**Table of density and lattice parameter a for crystals of space group Imm2 that contain selenium**

For 10 crystals of space group Imm2 that contain selenium, the density and lattice parameter a were calculated with GFN1-xTB in tblite and collected in the table below. Unlike the other columns, the mean atomic mass came directly from the formula of each crystal.

```
crystal	density (g/cm³)	a (Å)	mean atomic mass (u)
Ti2SeS	5.120	3.3602	51.69
Mo3SnSe8	7.062	3.3852	86.53
NbMo3Se8	7.287	3.3407	84.38
WMo3Se8	7.738	3.3551	91.95
VW3Se2S6	7.801	3.2113	79.40
TaMo3Se8	7.812	3.3417	91.71
W3MoSe2S6	7.858	3.2322	83.15
NbWMo2Se8	8.048	3.3211	91.70
WSeS	9.136	3.2391	98.29
W3MoSe8	9.297	3.2996	106.60
```

Of all entries, Mo3SnSe8 had the largest lattice parameter a, at 3.3852 Å, and VW3Se2S6 the smallest, at 3.2113 Å. A higher density tended to go with a smaller lattice parameter a in this table. NbWMo2Se8 and VW3Se2S6 did not fit this. The density of NbWMo2Se8 was higher (8.048 g/cm³ against 7.801 g/cm³), but its lattice parameter a, 3.3211 Å, was larger than the 3.2113 Å of VW3Se2S6.